What follows is a table of 16 crystals of three elements together with their effective hole mass and mean nearest-neighbour distance. The values are not measured but calculated, using r2SCAN+rVV10 as implemented in the unnamed plane-wave code.

| crystal | structure | hole mass (mₑ) | mean nearest-neighbour distance (Å) |
|---|---|---|---|
| Si3SnO8 | P3m1 | 2.15 | 1.63 |
| YTaO4 | P2_1 | 1.93 | 2.04 |
| WMoO6 | Pmn2_1 | 1.73 | 1.77 |
| MgSnO2 | P4mm | 1.61 | 2.04 |
| ZnSnO2 | P4mm | 1.50 | 2.04 |
| AlB3N4 | C2/m | 1.31 | 1.50 |
| Al3B4N7 | Cm | 1.30 | 1.52 |
| ZnPbSe2 | P-6m2 | 1.08 | 2.58 |
| SnPbO2 | Cmc2_1 | 1.03 | 2.14 |
| SiGeS4 | P-4m2 | 0.98 | 2.19 |
| Ge2SeS | P1 | 0.98 | 2.46 |
| BaSnO2 | P4mm | 0.71 | 2.31 |
| Zr3HfSe12 | Cm | 0.55 | 2.54 |
| Sr3PbO4 | I4mm | 0.43 | 2.37 |
| AlInP2 | R3m | 0.30 | 2.42 |
| YNiSb | half-Heusler | 0.23 | 2.73 |

Among these crystals the effective hole mass is largest for Si3SnO8, at 2.15 mₑ, and smallest for YNiSb, at 0.23 mₑ. The mean nearest-neighbour distance and the effective hole mass tend to run in opposite directions: where the mean nearest-neighbour distance is larger, the effective hole mass is mostly smaller. A departure from this tendency is seen for YTaO4 and AlB3N4. Of the two, YTaO4 has the larger mean nearest-neighbour distance, 2.04 Å compared with 1.50 Å, whereas its effective hole mass, 1.93 mₑ, is larger than the 1.31 mₑ of AlB3N4. A mean effective hole mass of 1.39 mₑ is found for the 8 crystals that contain oxygen, and of 0.84 mₑ for the rest.